For 8 films with (11-20) faces that contain phosphorus we calculated the ionisation energy and electron affinity with PBE, using VASP 6.6.1. The results are collected in the table below.

```
crystal          crystal structure                   film  ionisation energy (eV)  electron affinity (eV)
In2B2P3N(11-20)                  –  7 Å, N at the surface                     4.6                    3.79
Ga5AsP4(11-20)                 R3m                  3.9 Å                     5.5                    3.67
Al3InP4(11-20)                P3m1                  4.0 Å                     5.9                    3.71
CaGa2P2(11-20)            P6_3/mmc                  7.7 Å                     3.7                    3.57
AlIn4P5(11-20)                 R3m                  4.1 Å                     5.5                    3.61
InBP2(11-20)                   R3m                  5.5 Å                     4.2                    4.11
GaP(11-20)                wurtzite                 11.6 Å                     5.4                    3.89
Al2SbP(11-20)                  R3m                 12.4 Å                     4.9                    4.24
```

Of the crystals listed, Al3InP4(11-20) has the highest ionisation energy (5.9 eV) and CaGa2P2(11-20) has the lowest ionisation energy (3.7 eV). In this table, electron affinity and ionisation energy show no clear relation to each other. For the 3 crystals that contain aluminium, the mean ionisation energy comes to 5.4 eV. For all others it comes to 4.7 eV.